The following table gathers the mean nearest-neighbour distance and band gap of 10 single layers. All values come from calculations with vdW-DF-C09, carried out in SIESTA 5.4.2.

```
crystal   mean nearest-neighbour distance (Å)  band gap (eV)
ZrTeSe                                  2.754            0.0
VClO                                    2.086            0.0
CuI2                                    2.575            0.0
VWSe4                                   2.519            0.0
ZrHf2Se6                                2.669            0.5
In2SbBr                                 2.953            1.1
MoSe2                                   2.547            1.5
ZrNCl                                   2.332            1.8
YIO                                     2.603            3.5
ZnBr2                                   2.631            3.6
```

Setting the band gap beside the mean nearest-neighbour distance, we see no recognizable trend in the values of this table. The mean nearest-neighbour distance is largest for In2SbBr, where it reaches 2.953 Å, and smallest for VClO, where it comes to 2.086 Å.